### Calculated mean nearest-neighbour distance, work function and density of states near the Fermi level for single layers

This table covers 18 single layers. The columns give mean nearest-neighbour distance, work function and density of states near the Fermi level, calculated with r2SCAN using the unnamed plane-wave code.

| crystal | mean nearest-neighbour distance (Å) | work function (eV) | DOS within 0.2 eV of the Fermi level (states/eV per atom) |
|---|---|---|---|
| VSnS4 | 2.438 | 6.401 | 0.20 |
| W2MoSn2S10 | 2.438 | 6.042 | 0.23 |
| TaMo3S8 | 2.412 | 5.997 | 0.24 |
| TaFeSe4 | 2.447 | 5.013 | 0.24 |
| HfVS4 | 2.430 | 6.242 | 0.28 |
| Ta2W2MoS10 | 2.418 | 5.915 | 0.30 |
| AlPd5I2 | 2.694 | 4.592 | 0.30 |
| TaMo3Se8 | 2.538 | 5.471 | 0.36 |
| MoSnS4 | 2.445 | 5.885 | 0.38 |
| VWS4 | 2.365 | 6.000 | 0.43 |
| TaMoSe4 | 2.556 | 5.588 | 0.48 |
| ZrTaMo2Se8 | 2.569 | 5.656 | 0.48 |
| TaNbMo2Se8 | 2.555 | 5.630 | 0.49 |
| LaTe3 | 2.962 | 5.726 | 0.56 |
| CoPd5Cl2 | 2.609 | 5.889 | 0.73 |
| CoPd5Br2 | 2.684 | 5.418 | 0.81 |
| CoPd5I2 | 2.705 | 4.684 | 0.82 |
| PdBr2 | 2.638 | 5.619 | 2.23 |

Sorting by the mean nearest-neighbour distance roughly sorts the crystals by the density of states near the Fermi level as well, in the same direction. One exception involves TaFeSe4 and VWS4. Of the two, TaFeSe4 has the larger mean nearest-neighbour distance, 2.447 Å to 2.365 Å. Its density of states near the Fermi level, at 0.24 states/eV per atom, is lower than the 0.43 states/eV per atom of VWS4. PdBr2 has the highest density of states near the Fermi level in the table, at 2.23 states/eV per atom. VSnS4 has the lowest, at 0.20 states/eV per atom.